## Calculated volume per atom, effective electron mass and effective hole mass of crystals of space group Cm

This table lists 17 crystals of space group Cm together with their volume per atom, effective electron mass and effective hole mass, each computed with r2SCAN+rVV10 as implemented in VASP.

\begin{tabular}{lrrr}
\hline
crystal & volume per atom (Å³) & electron mass (mₑ) & hole mass (mₑ) \\
\hline
Mg2ZnCdSeS3 & 23.06 & 0.22 & 0.547 \\
Sn8Te5S3 & 29.89 & 0.18 & 0.425 \\
HfSn2Se3S3 & 24.64 & 0.70 & 0.507 \\
Zn4Te3S & 25.85 & 0.17 & 0.287 \\
YSc4GaN6 & 11.72 & 0.29 & 0.561 \\
Sn3Bi6Te11Se & 33.75 & 0.15 & 0.187 \\
Mo4Te4Se3S & 22.98 & 0.63 & 1.556 \\
Sn3Sb6Te11Se & 32.29 & 0.17 & 0.145 \\
WMoSe2S2 & 19.45 & 0.58 & 0.852 \\
Al3B4N7 & 10.69 & 0.46 & 1.289 \\
Mg4Te3S & 30.27 & 0.29 & 0.549 \\
ZnPbSe2 & 27.75 & 0.18 & 0.328 \\
YSc4InN6 & 12.16 & 0.32 & 0.426 \\
Mo4Te5Se2S & 23.52 & 0.88 & 1.384 \\
Mo2Te3S & 24.01 & 0.80 & 1.533 \\
AlB2SbN2 & 15.83 & 0.38 & 0.404 \\
AlSbP2 & 23.69 & 0.23 & 0.799 \\
\hline
\end{tabular}

A larger effective hole mass is, for the most part, accompanied by a larger effective electron mass. Mg2ZnCdSeS3 and AlB2SbN2 run counter to this tendency. The effective hole mass of Mg2ZnCdSeS3 (0.547 mₑ) exceeds that of AlB2SbN2 (0.404 mₑ), whereas the effective electron mass of Mg2ZnCdSeS3 (0.22 mₑ) is smaller than that of AlB2SbN2 (0.38 mₑ). Among the 4 crystals that contain molybdenum, the mean effective electron mass is 0.72 mₑ. The remaining crystals have a mean of 0.29 mₑ. The effective electron mass is largest for Mo4Te5Se2S, at 0.88 mₑ, and smallest for Sn3Bi6Te11Se, at 0.15 mₑ.